### Crystals of three elements: net spin moment per atom, formation energy and volume per atom

This brief covers 6 crystals of three elements. The net spin moment per atom, formation energy and volume per atom in the table come from my HSE06 calculations in the unnamed plane-wave code.

| crystal | structure | net moment per atom (μB) | formation energy (eV/atom) | volume per atom (Å³) |
|---|---|---|---|---|
| CrBiO3 | R3c | 0.000 | -1.70 | 11.906 |
| MgVN2 | P3m1 | 0.250 | -0.89 | 10.349 |
| VSnO2 | R-3m | 0.494 | -1.92 | 13.570 |
| GdGa3O6 | C2/m | 0.700 | -2.28 | 12.548 |
| Fe2PdPt5 | I4/mmm | 1.306 | -0.45 | 14.675 |
| Fe2IrSn | F-43m | 1.561 | -0.15 | 14.776 |

I find the largest volume per atom for Fe2IrSn (14.776 Å³) and the smallest for MgVN2 (10.349 Å³). The net spin moment per atom and the volume per atom tend to rise together in this table. I note an exception in MgVN2 and CrBiO3. The net spin moment per atom is 0.250 μB for MgVN2 and 0.000 μB for CrBiO3, and the volume per atom is 10.349 Å³ and 11.906 Å³, so the volume per atom of MgVN2 is smaller.